I calculated the density, formation energy and volume per atom of 12 crystals that contain silicon with PBEsol, using VASP 6.6.1, and the table lists the results. Of the quantities listed, only the mean atomic mass is not a calculated value, because it is given by the formula.

<table>
<tr><th>crystal</th><th>structure</th><th>density (g/cm³)</th><th>formation energy (eV/atom)</th><th>mean atomic mass (u)</th><th>volume per atom (Å³)</th></tr>
<tr><td>Ni2Pt4Si3</td><td>Amm2</td><td>13.42</td><td>−0.63</td><td>109.1</td><td>13.499</td></tr>
<tr><td>Pt3IrSi4</td><td>Cm</td><td>12.61</td><td>−0.77</td><td>111.2</td><td>14.650</td></tr>
<tr><td>NiPtSi2</td><td>Pmc2_1</td><td>9.65</td><td>−0.67</td><td>77.5</td><td>13.327</td></tr>
<tr><td>HfSi3O8</td><td>Pmmm</td><td>5.94</td><td>−2.83</td><td>32.6</td><td>9.105</td></tr>
<tr><td>SiGe4Sn</td><td>C2</td><td>5.63</td><td>0.13</td><td>72.9</td><td>21.484</td></tr>
<tr><td>ScVSiGe</td><td>Pmc2_1</td><td>5.25</td><td>−0.52</td><td>49.2</td><td>15.551</td></tr>
<tr><td>MgCu2SiO4</td><td>P-3m1</td><td>4.76</td><td>−1.41</td><td>30.4</td><td>10.607</td></tr>
<tr><td>ZrTi3Si4</td><td>Pmc2_1</td><td>4.72</td><td>−0.87</td><td>43.4</td><td>15.251</td></tr>
<tr><td>Si3Ge3Sn2</td><td>Cm</td><td>4.61</td><td>0.07</td><td>67.4</td><td>24.315</td></tr>
<tr><td>SiSnC2O8</td><td>Immm</td><td>4.54</td><td>−1.04</td><td>24.9</td><td>9.114</td></tr>
<tr><td>VSi5SnC5</td><td>Cm</td><td>4.31</td><td>0.19</td><td>30.8</td><td>11.890</td></tr>
<tr><td>Ti3NiSi8</td><td>Pm-3m</td><td>3.66</td><td>−0.18</td><td>35.6</td><td>16.149</td></tr>
</table>

The largest volume per atom in the table belongs to Si3Ge3Sn2 (24.315 Å³), the smallest to HfSi3O8 (9.105 Å³). Where one crystal has a higher formation energy than another, its volume per atom is usually larger too. The volume per atom of VSi5SnC5 is smaller than that of ScVSiGe (11.890 Å³ against 15.551 Å³), even though VSi5SnC5 has the higher formation energy (0.19 eV/atom against −0.52 eV/atom). Among the crystals that contain germanium, 3 in all, the volume per atom averages 20.450 Å³. The remaining crystals average 12.621 Å³.